Electron affinity, ionisation energy and band gap of films that contain oxygen

The electron affinity, ionisation energy and band gap of 10 films that contain oxygen were calculated with PBE in VASP and are tabulated below.

| crystal | crystal structure | film | electron affinity (eV) | ionisation energy (eV) | band gap (eV) |
|---|---|---|---|---|---|
| YIn3O6(0001) | – | 10 Å, Y at the surface | 1.9 | 3.7 | 1.79 |
| Al2CuAgO4(11-20) | P-6m2 | 4.4 Å | 3.6 | 4.6 | 0.96 |
| Cu2O(111) | Pn-3m | 12.5 Å | 4.4 | 4.8 | 0.43 |
| ZrO2(001) | P4_2/mnm | 8.2 Å | 2.2 | 5.2 | 2.98 |
| NbCrO4(110) | I4_1md | 7.0 Å | 5.3 | 6.1 | 0.79 |
| VMnO4(001) | P2_1/c | 4.9 Å | 5.5 | 6.4 | 0.90 |
| Al2O3(0001) | R-3c | 13.1 Å | 1.7 | 6.5 | 4.74 |
| Al4SiO8(001) | C2/m | 22.3 Å | 3.9 | 6.5 | 2.57 |
| TaAlO4(001) | C2/m | 6.2 Å | 2.6 | 6.8 | 4.24 |
| ZnGeO3(11-20) | R-3 | 7.6 Å | 5.5 | 7.2 | 1.73 |

The band gap ranges from 0.43 eV for Cu2O(111) to 4.74 eV for Al2O3(0001). A larger band gap tends to go with a smaller electron affinity. Although the band gap of ZnGeO3(11-20) is larger than that of Cu2O(111) (1.73 eV against 0.43 eV), its electron affinity is larger (5.5 eV against 4.4 eV). The tendency likewise fails for TaAlO4(001) and YIn3O6(0001), since TaAlO4(001) combines the larger band gap, 4.24 eV against 1.79 eV, with a larger electron affinity, 2.6 eV against 1.9 eV.